For 7 crystals that contain beryllium we compute the birefringence and band gap with PBE in Quantum ESPRESSO. The table gives the values. We take the crystal structures as relaxed with PBEsol and do not relax them again.

| crystal | structure | birefringence, extraordinary less ordinary index | band gap (eV) |
|---|---|---|---|
| BeF2 | rutile | 0.017 | 9.14 |
| BeF2 | P3_121 | 0.003 | 8.52 |
| BeF2 | P6_222 | 0.002 | 8.20 |
| BeTe | zinc blende | 0.000 | 1.91 |
| Be4TeO7 | F-43m | 0.000 | 1.48 |
| BeF2 | fluorite | 0.000 | 6.49 |
| ZnBe3O4 | I-42m | -0.005 | 4.49 |

BeF2 (rutile) gives the highest birefringence, 0.017. At the other end, ZnBe3O4 gives -0.005. Sorting by birefringence, we find that the band gap mostly rises along with it. A case that does not fit is the comparison of Be4TeO7 (birefringence 0.000, band gap 1.48 eV) with ZnBe3O4 (birefringence -0.005, band gap 4.49 eV), where the higher birefringence is accompanied by a smaller band gap. The 4 crystals that contain fluorine have a mean birefringence of 0.006, and the others have one of -0.002.